### Table of Poisson's ratio and density of states near the Fermi level for crystals that contain copper

The table below lists 8 crystals that contain copper. For each crystal it gives the Poisson's ratio and density of states near the Fermi level. All values were calculated with PBE in the unnamed code.

\begin{tabular}{lrr}
\hline
crystal & Poisson's ratio & DOS within 0.2 eV of the Fermi level (states/eV per atom) \\
\hline
TiAlCu2 (P4/mmm) & 0.325 & 0.88 \\
HfAlCu2 (P4mm) & 0.332 & 0.51 \\
CuAuSn2 (P-3m1) & 0.343 & 0.33 \\
Cu3Pt (Cu3Au type) & 0.351 & 0.46 \\
CuSn4 (Ccce) & 0.367 & 0.47 \\
AlCuAg (I4mm) & 0.371 & 0.23 \\
Cu2AgSn (P4/mmm) & 0.389 & 0.31 \\
CuAgSn (I4/mmm) & 0.407 & 0.34 \\
\hline
\end{tabular}

The Poisson's ratio and the density of states near the Fermi level tend to move in opposite directions. Where the Poisson's ratio is higher, the density of states near the Fermi level is usually lower. A few crystals may not follow this. Not every crystal follows this trend. Compare CuSn4 with CuAuSn2. CuSn4 has the higher Poisson's ratio of the two, 0.367 against 0.343. Yet its density of states near the Fermi level is higher, 0.47 states/eV per atom against 0.33 states/eV per atom.